**Lattice parameter c, density and volume per atom in a set of crystals of space group C222 that contain sulfur**

I used UPET 0.3.1 with PET-OMat-S to calculate the lattice parameter c, density and volume per atom of 7 crystals of space group C222 that contain sulfur, and the table lists the results. The mean atomic mass is fixed by the formula of each crystal and is therefore not a calculated result. Whether each of these crystals can actually be made is not shown by such calculations. Some are known only on paper.

| crystal | c (Å) | density (g/cm³) | mean atomic mass (u) | volume per atom (Å³) |
|---|---|---|---|---|
| ZrHfSn2S8 | 7.0047 | 4.017 | 63.63 | 26.304 |
| Ge2BiSb3S8 | 7.8300 | 4.855 | 69.71 | 23.846 |
| Zr2HfTiS8 | 7.0788 | 3.927 | 55.44 | 23.443 |
| Sc2GeSnSb2S8 | 7.7140 | 4.004 | 55.80 | 23.144 |
| In3Ge2BiS8 | 7.7890 | 4.965 | 68.23 | 22.821 |
| MgZn4CdSe2S4 | 5.6572 | 4.163 | 57.03 | 22.752 |
| Ga3Ge2BiS8 | 7.6114 | 4.676 | 58.56 | 20.799 |

At 4.965 g/cm³, the density of In3Ge2BiS8 is the highest in the set. The lowest density belongs to Zr2HfTiS8, with 3.927 g/cm³. Crystals with a higher density mostly have a higher mean atomic mass as well. Compared with Ge2BiSb3S8, In3Ge2BiS8 has a higher density, 4.965 g/cm³ against 4.855 g/cm³. Its mean atomic mass, however, is lower: 68.23 u for In3Ge2BiS8 and 69.71 u for Ge2BiSb3S8. Of the crystals in the table, 3 contain bismuth. Their mean density is 4.832 g/cm³, compared with 4.028 g/cm³ for the remaining ones.